The following 12 crystals of four elements were calculated with TPSS, using VASP. For each crystal the table shows the effective electron mass and minimum direct gap. The crystal structures had been relaxed with PBEsol before these calculations.

```
crystal             electron mass (mₑ)  minimum direct gap (eV)
Ti2GeSnO8 (Cmm2)                   1.4                     1.76
Sr2VAlO6 (Fm-3m)                   1.2                     1.42
CdMoSiO6 (P312)                    1.2                     2.22
BaSrTi2O6 (Pm)                     0.6                     2.36
Zr2GeSnO8 (Cmm2)                   0.6                     2.70
Ba2SrZr3O9 (Cmmm)                  0.5                     3.62
ZrSnPb2O6 (I4mm)                   0.3                     2.70
ZrHfPb2O6 (I4mm)                   0.3                     2.65
Y2ScGaN4 (R-3m)                    0.3                     1.42
Si2SnPbO8 (Pm)                     0.3                     0.96
BaSn2PbO6 (P4/mmm)                 0.2                     2.14
SrCaSn2O6 (P4/mmm)                 0.2                     2.77
```

We see no clear trend connecting the effective electron mass to the minimum direct gap here. The 4 crystals that contain zirconium have a mean minimum direct gap of 2.92 eV, compared with 1.88 eV for the others.